**Calculated change in volume per atom, distance to the site's neighbours and maximum gap near the Fermi level of fluorine-doped crystals that contain oxygen**

The change in volume per atom, distance to the site's neighbours and maximum gap near the Fermi level in this table belong to 11 fluorine-doped crystals that contain oxygen and result from calculations with PBE in the unnamed plane-wave code.

| crystal | crystal structure | defect | change in volume (%) | mean distance to neighbours (Å) | max. gap near the Fermi level (eV) |
|---|---|---|---|---|---|
| Lu2TaNbO8 | P2 | F-doped, cell of 24 atoms | 3.3 | 2.17 | 3.6 |
| SnP2O7 | P-1 | F-doped, cell of 40 atoms | 2.8 | 1.56 | 2.5 |
| SiO2 | rutile | F-doped, +1% biaxial strain in the (001) plane, cell of 24 atoms | 2.5 | 1.97 | 4.1 |
| Al2P3H3O9 | P6_3/m | F-doped, cell of 34 atoms | 2.3 | 1.72 | 2.8 |
| Mg3Zn2O5 | R-3m | F-doped, cell of 40 atoms | 2.2 | 2.27 | 2.3 |
| Mg4ZnO5 | R-3m | F-doped, cell of 40 atoms | 2.1 | 2.27 | 2.6 |
| MgZn7O8 | Pm | F-doped, cell of 32 atoms | 2.0 | 2.20 | 0.9 |
| Ba2TiSnO6 | Pmm2 | F-doped, cell of 40 atoms | 0.7 | 2.25 | 1.6 |
| Ta2O5 | Cmmm | F-doped, cell of 28 atoms | 0.4 | 2.04 | 2.3 |
| Ba2HfTiO6 | Amm2 | F-doped, cell of 40 atoms | −0.4 | 2.25 | 2.5 |
| ZrTi2Pb3O9 | P4mm | F-doped, cell of 30 atoms | −4.1 | 2.01 | 2.1 |

The change in volume per atom is largest for F-doped Lu2TaNbO8, at 3.3 %, and smallest for F-doped ZrTi2Pb3O9, at −4.1 %. In general, a larger change in volume per atom goes with a larger maximum gap near the Fermi level in this table. F-doped MgZn7O8 does not fit this tendency: its change in volume per atom is larger than that of F-doped Ba2HfTiO6 (2.0 % against −0.4 %), yet its maximum gap near the Fermi level is smaller, 0.9 eV against 2.5 eV. If you average the change in volume per atom over the 3 crystals that contain titanium, you get −1.3 %. For the remaining crystals you get 2.2 %.